**Densities of states near the Fermi level in crystals that contain strontium**

The densities of states near the Fermi level of 8 crystals that contain strontium were calculated with LDA, using SIESTA 5.4.2, and are collected in the table. Geometries were taken from a prior relaxation with PBE. Mean atomic masses were determined from the formulas and are not computed results.

```
crystal     structure  DOS within 0.2 eV of the Fermi level (states/eV per atom)  mean atomic mass (u)
Sr2CoH6         Fm-3m                                                      0.175                    27
BaSrNb2O6      P4/mmm                                                      0.257                    51
Sr2TaSnO6       Fm-3m                                                      0.198                    57
Sr2NbBiO6      P4/mmm                                                      0.117                    57
SrNb2PbO6      P4/mmm                                                      0.316                    58
BaSrIrO4         I4mm                                                      0.572                    69
SrTiNi2Sb2        R3m                                                      0.315                    83
Ba3SrBi2         Immm                                                      0.374                   153
```

For the majority of entries, a higher mean atomic mass is accompanied by a higher density of states near the Fermi level. Sr2NbBiO6 and BaSrNb2O6 run counter to this trend. The mean atomic mass is 57 u for Sr2NbBiO6 and 51 u for BaSrNb2O6, whereas the density of states near the Fermi level is 0.117 states/eV per atom and 0.257 states/eV per atom, so that the density of states near the Fermi level of Sr2NbBiO6 is lower despite its higher mean atomic mass.